# Calculated minimum optical phonon frequency and volume per atom for crystals that contain chlorine

Using Quantum ESPRESSO 7.5 and PBEsol, we determined the minimum optical phonon frequency and volume per atom of 10 crystals that contain chlorine. The table summarizes these results.

| crystal | structure | min. optical phonon at Γ (cm⁻¹) | volume per atom (Å³) |
|---|---|---|---|
| TiCl2 | fluorite | 193.2 | 19.06 |
| Li5NCl2 | R-3m | 104.2 | 13.31 |
| Li5BrCl4 | Immm | 82.4 | 16.96 |
| BaHCl | P6_3/mmc | 69.5 | 22.39 |
| PbBiClO2 | Cmcm | 69.0 | 19.20 |
| Ba2IClF2 | P4mm | 61.8 | 26.37 |
| Mg2BrCl3 | P-6m2 | 44.9 | 26.46 |
| CsSrCl3 | Cmcm | 36.9 | 33.20 |
| CsAuCl3 | I4/mmm | 36.5 | 28.98 |
| CsRbICl | P4mm | 23.8 | 46.52 |

- The extremes of the minimum optical phonon frequency were 193.2 cm⁻¹ for TiCl2 and 23.8 cm⁻¹ for CsRbICl.
- A higher minimum optical phonon frequency was, as a rule, accompanied by a smaller volume per atom.
- The comparison of TiCl2 with Li5NCl2 ran counter to this: a minimum optical phonon frequency of 193.2 cm⁻¹ against 104.2 cm⁻¹ came with a volume per atom of 19.06 Å³ against 13.31 Å³, so the volume per atom of TiCl2 was larger.
- For the 3 crystals that contain caesium, the mean minimum optical phonon frequency came to 32.4 cm⁻¹. For the remaining crystals it came to 89.3 cm⁻¹.